For 11 films with (001) faces the calculated work function and net spin moment per atom are given below. The calculations used PBE and were run in SIESTA 5.4.2.

\begin{tabular}{lrrrr}
\hline
crystal & crystal structure & film & work function (eV) & net moment per atom (μB) \\
\hline
MnNi2Ge2(001) & Cmcm & 9.9 Å & 4.6 & 0.671 \\
Ni(001) & fcc & 19.3 Å & 4.7 & 0.665 \\
CoNiH2(001) & – & 7 Å, Co at the surface & 4.6 & 0.401 \\
Mn3AsP2(001) & – & 9 Å, As at the surface & 4.8 & 0.971 \\
TiFe2O5(001) & Cmcm & 10.1 Å & 4.9 & 1.205 \\
Fe2Co(001) & Fmmm & 6.0 Å & 4.5 & 2.463 \\
Ga3CoPt2(001) & – & 8 Å, Co at the surface & 4.6 & 0.184 \\
CrTe(001) & rock salt & 17.2 Å & 4.0 & 2.000 \\
CrF2(001) & P2\_1/c & 4.7 Å & 4.9 & 1.333 \\
Fe4B3(001) & C2/c & 3.7 Å & 4.3 & 1.045 \\
CoNi2CuRu(001) & – & 12 Å, Ru at the surface & 4.6 & 0.583 \\
\hline
\end{tabular}

In this table I see no clear relation between work function and net spin moment per atom.